### The density, formation energy and mean nearest-neighbour distance of crystals that contain tungsten

For 6 crystals that contain tungsten, the density, formation energy and mean nearest-neighbour distance given below were calculated with PBEsol using Quantum ESPRESSO. The mean atomic mass is given by the composition alone and requires no calculation of the crystal.

| crystal | structure | mean atomic mass (u) | density (g/cm³) | formation energy (eV/atom) | mean nearest-neighbour distance (Å) |
|---|---|---|---|---|---|
| WMoO6 | P4cc | 47.0 | 5.81 | -2.08 | 1.8153 |
| Ta2VWSi6Ge2 | I4mm | 75.9 | 8.95 | -0.41 | 2.6177 |
| HfW3Mo2N6 | P-3m1 | 83.8 | 13.74 | -0.67 | 2.1751 |
| Ta2Co9W | R-3m | 89.7 | 13.10 | -0.21 | 2.4537 |
| TaWSi2Ge2 | C2/m | 94.4 | 10.74 | -0.29 | 2.6771 |
| Ta2W2CN | P2/m | 125.9 | 16.38 | -0.48 | 2.1243 |

Of all entries, the highest density belongs to Ta2W2CN (16.38 g/cm³) and the lowest density to WMoO6 (5.81 g/cm³). The density and the mean atomic mass tend to rise together in this table. Take HfW3Mo2N6 and TaWSi2Ge2. The density of HfW3Mo2N6 is higher, 13.74 g/cm³ against 10.74 g/cm³, but its mean atomic mass, 83.8 u, is lower than that of TaWSi2Ge2, 94.4 u. Heavier atoms would by themselves raise the density of TaWSi2Ge2 relative to HfW3Mo2N6. They occupy more room, however (14.6 Å³ against 10.1 Å³ per atom), and this makes TaWSi2Ge2 the less dense crystal.